# A table of lattice parameter a, Fermi velocity and density of states near the Fermi level for crystals of space group R3m that contain carbon

We calculated the lattice parameter a, Fermi velocity and density of states near the Fermi level of 6 crystals of space group R3m that contain carbon with PW91, using SIESTA 5.4.2, and collect the results here. Only the mean atomic mass is not a calculated result. It is obtained from the chemical formula.

```
crystal  a (Å)  mean Fermi velocity (×10⁵ m/s)  mean atomic mass (u)  DOS within 0.2 eV of the Fermi level (states/eV per atom)
TiTaCN   3.098                           6.489                    64                                                       0.34
TiNbCN   3.095                           6.106                    42                                                       0.36
TaAlWC   3.066                           3.744                   101                                                       0.75
TiWCN    3.061                           5.966                    64                                                       0.35
TiAlWC   3.033                           3.233                    68                                                       0.61
TiVCN    2.981                           4.190                    31                                                       0.43
```

The lattice parameter a spans from 2.981 Å for TiVCN to 3.098 Å for TiTaCN. There is a tendency for the Fermi velocity and the lattice parameter a to rise together, so a higher Fermi velocity usually comes with a larger lattice parameter a. The trend does not hold for TiWCN and TaAlWC. With 5.966 ×10⁵ m/s against 3.744 ×10⁵ m/s, TiWCN has the higher Fermi velocity, and still its lattice parameter a, at 3.061 Å, is smaller than that of TaAlWC, at 3.066 Å. Along TiVCN 2.981 Å, TiNbCN 3.095 Å, TiTaCN 3.098 Å, where one element moves down its group and the rest stays the same, the lattice parameter a goes up at every step.